For 7 crystals that contain oxygen, the elastic constant C12 and density given here were computed with optB88-vdW, using SIESTA.

```
crystal,structure,C12 (GPa),density (g/cm³)
HfO2,P4_2/nmc,232.3,10.3
HfSO,P2_13,108.9,8.1
CaTaO3,cubic perovskite,87.5,6.9
ZrO2,fluorite,100.5,6.1
ZrO2,P4_2/nmc,213.0,5.9
SnO,P4/nmm,76.9,5.8
K2SrSb2O7,I4/mmm,39.8,4.8
```

No crystal here exceeds HfO2 in density, and none falls below K2SrSb2O7, whose value of 4.8 g/cm³ compares with 10.3 g/cm³ for HfO2. Sorting the table by elastic constant C12 shows the density changing in the same direction in most cases, if not in all. Not every pair follows it, however. For ZrO2 (P4_2/nmc) the elastic constant C12 is 213.0 GPa and for CaTaO3 it is 87.5 GPa, so ZrO2 (P4_2/nmc) has the higher elastic constant C12, but its density of 5.9 g/cm³ is lower than the 6.9 g/cm³ found for CaTaO3.